This section reports calculated band gap and volume per atom for 7 crystals of two elements. All values come from PBEsol+D3(BJ) calculations carried out in GPAW 26.7.0.

```
crystal,structure,band gap (eV),volume per atom (Å³)
GeC,NiAs type,0.000,10.23
RbN2,I4/mmm,0.000,19.97
ZnTe,P6_422,0.718,23.95
Mg3P2,P-3m1,1.049,18.46
ZnSe,P4_2/mnm,1.505,22.80
Na2O,antifluorite,2.163,13.39
SiO2,P3_221,5.744,12.39
```

In this table the volume per atom and the band gap vary without any obvious connection to one another.